This table brings together the maximum atomic spin moment and gap between filled and empty levels of 12 point defects in crystals that contain lithium. The numbers come from calculations with LAK in VASP. We took structures that had already been relaxed with PBEsol.

\begin{tabular}{lrrrr}
\hline
crystal & crystal structure & defect & max. spin moment of an atom (μB) & gap between filled and empty levels (eV) \\
\hline
LiNbF6 & R-3 & Li vacancy, cell of 31 atoms & 0.092 & 0.0 \\
Li3Al2GaO6 & C2/m & Pb-doped, cell of 36 atoms & 0.215 & 0.6 \\
LiAlO2 & R-3m & Pb-doped, +1\% biaxial strain in the (0001) plane, cell of 52 atoms & 0.289 & 0.9 \\
LiIO3 & P6\_3 & 16.7\% N & 0.608 & 1.2 \\
Cs2LiInCl6 & Fm-3m & 16.7\% O & 0.724 & 0.0 \\
LiAsF6 & R-3 & F interstitial, cell of 33 atoms & 0.748 & 3.0 \\
Li2AlGaO4 & C222\_1 & 25\% Ti & 0.771 & 0.1 \\
Li2SiO3 & Cmc2\_1 & Si vacancy, cell of 35 atoms & 0.778 & 0.7 \\
Li2TaNbO6 & R3 & Pd-doped, cell of 40 atoms & 0.789 & 0.0 \\
LiTaGeO5 & C2/c & Ta vacancy, cell of 31 atoms & 0.808 & 0.2 \\
LiNO3 & R-3c & Co-doped, cell of 40 atoms & 2.293 & 0.6 \\
Li2MnO2 & P-3m1 & 25\% N & 4.494 & 0.0 \\
\hline
\end{tabular}

Across this set, knowing the gap between filled and empty levels of a crystal says little about its maximum atomic spin moment.